**Estimated Vickers hardness and elastic constant C13 of crystals of space group R3m that contain nitrogen**

The estimated Vickers hardness and elastic constant C13 shown below for 16 crystals of space group R3m that contain nitrogen were calculated with PET-OMAD-S, with every run done in UPET.

| crystal | estimated Vickers hardness (GPa) | C13 (GPa) |
|---|---|---|
| Ga4InN5 | 12.78 | 85.5 |
| In8As4P3N | 4.09 | 35.9 |
| AlGa3InN5 | 13.11 | 85.4 |
| GaInAsN | 2.48 | 64.2 |
| Ga8SbP5N2 | 5.58 | 49.5 |
| In5As2P2N | 4.16 | 39.7 |
| B5P3N2 | 22.90 | 88.2 |
| Al4As2PN | 4.48 | 52.2 |
| AlGa3P3N | 8.21 | 52.2 |
| InAlN2 | 10.88 | 90.1 |
| Si4GeCN8 | 20.96 | 63.4 |
| AlGa4P4N | 6.86 | 49.5 |
| SiGe4SnN8 | 23.59 | 71.0 |
| Ga2PN | 8.47 | 64.5 |
| GaInN2 | 10.24 | 85.6 |
| In8As4PN3 | 3.69 | 48.2 |

On the whole, the higher the estimated Vickers hardness, the higher the elastic constant C13. Compare SiGe4SnN8 and InAlN2. The estimated Vickers hardness of SiGe4SnN8 (23.59 GPa) is higher than that of InAlN2 (10.88 GPa), but the elastic constant C13 of SiGe4SnN8 (71.0 GPa) is lower than that of InAlN2 (90.1 GPa). Ga8SbP5N2 and GaInAsN also go against the tendency: Ga8SbP5N2 has the higher estimated Vickers hardness (5.58 GPa against 2.48 GPa), yet its elastic constant C13 is lower than that of GaInAsN (49.5 GPa against 64.2 GPa). The elastic constant C13 ranges from 35.9 GPa for In8As4P3N to 90.1 GPa for InAlN2. Averaged over the 9 crystals that contain phosphorus, the elastic constant C13 is 53.3 GPa. For the remaining crystals the mean is 77.9 GPa.

A calculation of this type does not establish that a crystal can be made, and several of the crystals here exist only on paper.